Here we look at 8 crystals of space group P-6m2 that contain silicon. For each one, the c-axis phonon-limited resistivity at 300 K and Poisson's ratio were computed with r2SCAN, using the unnamed plane-wave code, and the results are collected in the table.

| crystal | c-axis phonon-limited resistivity at 300 K (μΩ cm) | Poisson's ratio |
|---|---|---|
| W2SiB | 31 | 0.36 |
| BaAlSi | 221 | 0.19 |
| SrCdSi | 108 | 0.23 |
| W2SiC | 12 | 0.25 |
| Nb2SiC | 120 | 0.34 |
| Mo2SiC | 16 | 0.26 |
| Mo2SiP | 16 | 0.25 |
| W2SiGe | 9 | 0.27 |

Of all the crystals listed, W2SiB has the highest Poisson's ratio and BaAlSi the lowest Poisson's ratio, with 0.36 and 0.19. It is worth checking whether Poisson's ratio and c-axis phonon-limited resistivity at 300 K are related. In this table they show no clear connection.